# Nitrogen-doped crystals: calculated distance to the site's neighbours and change in volume per atom

In the table, calculated values of the distance to the site's neighbours and change in volume per atom are given for 7 nitrogen-doped crystals. The calculations were performed with UPET 0.3.1 at the PET-OMat-S+D3(BJ) level.

```
crystal    crystal structure                                                              defect  mean distance to neighbours (Å)  change in volume (%)
In2SiGeO7                 Cm                                           N-doped, cell of 33 atoms                            1.729                  1.21
MnO2                  P4_2nm                                           N-doped, cell of 36 atoms                            1.920                  0.29
MgSnO2                    Cm                                           N-doped, cell of 32 atoms                            2.176                 −3.33
GeO2                  rutile                                           N-doped, cell of 24 atoms                            1.931                  0.79
Mg7ZnO8                 Cmmm                                           N-doped, cell of 32 atoms                            2.095                  1.19
Mg3ZnO4               P4/mmm  N-doped, +1.6% biaxial strain in the (001) plane, cell of 32 atoms                            2.109                 −0.05
ZnCdO2                  P3m1                                           N-doped, cell of 36 atoms                            2.032                  0.01
```

A larger distance to the site's neighbours is, in most cases, accompanied by a smaller change in volume per atom. A departure from this tendency is seen for N-doped Mg7ZnO8 and N-doped MnO2. Although the distance to the site's neighbours of N-doped Mg7ZnO8 (2.095 Å) is larger than that of N-doped MnO2 (1.920 Å), its change in volume per atom is larger, at 1.19 % against 0.29 %.